Crystals that contain nitrogen: Young's modulus and density

We calculated the Young's modulus and density of 19 crystals that contain nitrogen with PBEsol, using GPAW 26.7.0, and collected the results in the table. The mean atomic mass column needs no calculation of the crystal. The formula fixes it.

| crystal | structure | mean atomic mass (u) | Young's modulus (GPa) | density (g/cm³) |
|---|---|---|---|---|
| Si3N4 | I-43d | 20 | 363 | 3.43 |
| AlN | NiAs type | 20 | 451 | 4.00 |
| AlN | zinc blende | 20 | 295 | 3.22 |
| ScAl3N4 | Pm-3m | 23 | 463 | 4.11 |
| ScAlN2 | R-3m | 25 | 397 | 4.26 |
| ScN | zinc blende | 29 | 120 | 3.45 |
| Ge2N2O | Cmc2_1 | 38 | 137 | 4.50 |
| Sc2InN3 | Immm | 41 | 320 | 5.89 |
| Ca3AsN | Pm-3m | 42 | 130 | 3.32 |
| Sn3N4 | I-43d | 59 | 103 | 6.71 |
| InN | zinc blende | 64 | 140 | 6.93 |
| InN | wurtzite | 64 | 143 | 6.94 |
| BaNa2IN | P4/mmm | 65 | 54 | 4.17 |
| Zr2HfN3 | P-3m1 | 67 | 417 | 9.58 |
| TaNbN2 | Imm2 | 75 | 595 | 11.79 |
| LaN | rock salt | 76 | 177 | 7.01 |
| Y3InN | Pm-3m | 79 | 170 | 6.11 |
| Hf2N2O | I4/mmm | 80 | 118 | 7.72 |
| ZrHf3N4 | P-6m2 | 85 | 435 | 12.30 |

Knowing the mean atomic mass of a crystal here tells you little about its Young's modulus. A similar mean atomic mass does not mean a similar Young's modulus. TaNbN2 and LaN have a mean atomic mass of 75 u and 76 u, but a Young's modulus of 595 GPa and 177 GPa.